## Results for films that contain nitrogen: mean nearest-neighbour distance, work function and surface energy

The table lists mean nearest-neighbour distance, work function and surface energy for 21 films that contain nitrogen. All values were calculated with PBEsol in Quantum ESPRESSO 7.5.

| crystal | crystal structure | film | mean nearest-neighbour distance (Å) | work function (eV) | surface energy (J/m²) |
|---|---|---|---|---|---|
| V2N(110) | I4_1/amd | 5.6 Å | 1.89 | 3.681 | 3.10 |
| VMoN2(11-20) | P-6m2 | 4.2 Å | 1.90 | 4.388 | 2.52 |
| Ti3CN2(10-10) | P-3m1 | 7.8 Å | 1.97 | 3.900 | 3.37 |
| WN(10-10) | wurtzite | 7.5 Å | 1.97 | 4.427 | 1.63 |
| NbVN2(100) | Imm2 | 5.7 Å | 2.01 | 4.096 | 3.22 |
| Ti5VN6(100) | C2/m | 6.3 Å | 2.03 | 2.923 | 1.35 |
| Ti4CN3(010) | C2/m | 4.5 Å | 2.05 | 3.594 | 3.38 |
| AlIn4N5(110) | C2/m | 6.1 Å | 2.07 | 4.770 | 1.84 |
| ZrTiN2(010) | C2/m | 9.3 Å | 2.08 | 2.768 | 2.70 |
| HfTiN2(100) | C2/m | 9.3 Å | 2.08 | 3.475 | 2.87 |
| HfTiCN(11-20) | R3m | 9.4 Å | 2.09 | 3.415 | 3.42 |
| HfMoN2(11-20) | P-6m2 | 7.3 Å | 2.10 | 4.103 | 2.42 |
| Zr2Ti2CN3(11-20) | R3m | 4.7 Å | 2.10 | 3.268 | 3.14 |
| ZrHfN2(11-20) | P-6m2 | 4.7 Å | 2.10 | 3.751 | 2.82 |
| WMoN2(11-20) | P-6m2 | 7.1 Å | 2.10 | 4.516 | 2.26 |
| ZrNb3C2N2(11-20) | P3m1 | 7.7 Å | 2.11 | 3.899 | 3.23 |
| Zr2Ti2NbN5(010) | Immm | 4.4 Å | 2.13 | 2.772 | 1.50 |
| TaN(11-20) | WC type | 7.3 Å | 2.13 | 4.474 | 3.47 |
| ZrHfCN(11-20) | R3m | 6.5 Å | 2.13 | 3.439 | 3.36 |
| Hf5C2N3(110) | I4/mmm | 9.1 Å | 2.18 | 2.745 | 1.74 |
| YSc5N6(010) | Cmmm | 13.6 Å | 2.21 | 3.854 | 1.48 |

No clear link between surface energy and mean nearest-neighbour distance appears in these data.